## Calculated transverse speed of sound, Fermi velocity and Poisson's ratio for crystals of the NiAs type

The table lists the transverse speed of sound, Fermi velocity and Poisson's ratio of 9 crystals of the NiAs type. All values were calculated with PBEsol in Quantum ESPRESSO.

```
crystal,transverse speed of sound (km/s),mean Fermi velocity (×10⁵ m/s),Poisson's ratio
MoP,4.6,6.05,0.2295
PtSn,1.9,9.70,0.3546
AuSn,1.4,11.42,0.3804
TiAl,3.4,3.06,0.3242
VP,4.7,2.49,0.2454
NbP,4.2,3.68,0.2577
VAs,3.6,2.18,0.2617
AlRh,3.1,5.10,0.3243
AlAg,2.1,9.57,0.3682
```

The Fermi velocity ranges from 2.18 ×10⁵ m/s for VAs to 11.42 ×10⁵ m/s for AuSn. The transverse speed of sound and the Fermi velocity tend to move in opposite directions. A higher transverse speed of sound is mostly found with a lower Fermi velocity. Against this tendency, the Fermi velocity of MoP (6.05 ×10⁵ m/s) is higher than that of TiAl (3.06 ×10⁵ m/s), although MoP has a higher transverse speed of sound (4.6 km/s against 3.4 km/s).